The transverse speed of sound, maximum zone-centre phonon frequency without LO shift and minimum optical phonon frequency below are computed values. We got them with PET-OMat-S in UPET, for 12 crystals of space group P6_3mc. Everything is calculated except the mean atomic mass. That one you read off the formula.

| crystal | transverse speed of sound (km/s) | max. phonon at Γ, no LO shift (cm⁻¹) | mean atomic mass (u) | min. optical phonon at Γ (cm⁻¹) |
|---|---|---|---|---|
| LiFeN | 2.9 | 648.77 | 25.60 | 58 |
| Si2SnC3 | 5.2 | 894.06 | 35.15 | 72 |
| TiGeC2 | 3.8 | 722.91 | 36.13 | 80 |
| Ti2AlMoC2 | 4.8 | 654.74 | 40.45 | 70 |
| SrYMg4 | 2.5 | 279.47 | 45.62 | 59 |
| LiYGe | 3.4 | 449.17 | 56.16 | 60 |
| SnC | 3.7 | 638.95 | 65.36 | 79 |
| TiAlWC | 3.7 | 670.04 | 67.67 | 65 |
| TaCrAlC | 3.5 | 643.66 | 67.98 | 67 |
| La4CdS6O | 2.3 | 357.77 | 73.03 | 32 |
| ScAlAu | 2.4 | 308.75 | 89.64 | 49 |
| AlGa2Bi3 | 1.7 | 265.78 | 132.23 | 19 |

For the transverse speed of sound, the two ends are Si2SnC3 at 5.2 km/s and AlGa2Bi3 at 1.7 km/s. Now compare the transverse speed of sound with the minimum optical phonon frequency. A higher transverse speed of sound mostly comes with a higher minimum optical phonon frequency. But look at Si2SnC3 and TiGeC2. Si2SnC3 has the higher transverse speed of sound, 5.2 km/s against 3.8 km/s. Yet its minimum optical phonon frequency is lower: 72 cm⁻¹ against 80 cm⁻¹. Another exception is Ti2AlMoC2 and SnC. Of the two, Ti2AlMoC2 has the higher transverse speed of sound, 4.8 km/s to 3.7 km/s. Yet the minimum optical phonon frequency of Ti2AlMoC2 is lower, 70 cm⁻¹ to 79 cm⁻¹. Average the transverse speed of sound over the 6 crystals that contain carbon. You get 4.1 km/s. Over the rest, 2.5 km/s.